Listed are 8 tellurium vacancies with their maximum gap near the Fermi level and defect formation energy, each calculated with PBE in the unnamed code.

```
crystal      crystal structure                                                defect  max. gap near the Fermi level (eV)  defect formation energy (eV)
Bi2Sb2Te5Se                 Cm            Te vacancy (site 3 of 5), cell of 29 atoms                                0.37                          1.35
MgCd4Te4S                   Cm            Te vacancy (site 2 of 4), cell of 29 atoms                                1.29                          2.52
Zn2TeSe                   P3m1                          Te vacancy, cell of 35 atoms                                0.78                          2.63
AgInTe2                  I-42d                          Te vacancy, cell of 31 atoms                                0.33                          1.66
Li2ZrTeO6                   R3                          Te vacancy, cell of 39 atoms                                1.76                         13.10
Bi3SbTe6                     –     Te vacancy (site 3 of 6), sheet, cell of 19 atoms                                0.21                          1.70
ZnCdTe2                    R3m  Te vacancy (next to 1 Cd and 3 Zn), cell of 27 atoms                                1.16                          2.45
ZrGeTe4                 Cmc2_1            Te vacancy (site 1 of 4), cell of 35 atoms                                0.57                          0.55
```

As a tendency, crystals whose maximum gap near the Fermi level is larger also have a higher defect formation energy. A counterexample is the Te vacancy in ZrGeTe4, whose maximum gap near the Fermi level of 0.57 eV is larger than the 0.21 eV of the Te vacancy in Bi3SbTe6, while its defect formation energy, 0.55 eV, is lower than the 1.70 eV found for the Te vacancy in Bi3SbTe6. The maximum gap near the Fermi level ranges from 0.21 eV for the Te vacancy in Bi3SbTe6 to 1.76 eV for the Te vacancy in Li2ZrTeO6. Defect energies are given for neutral defects, with atoms exchanged with the pure elements.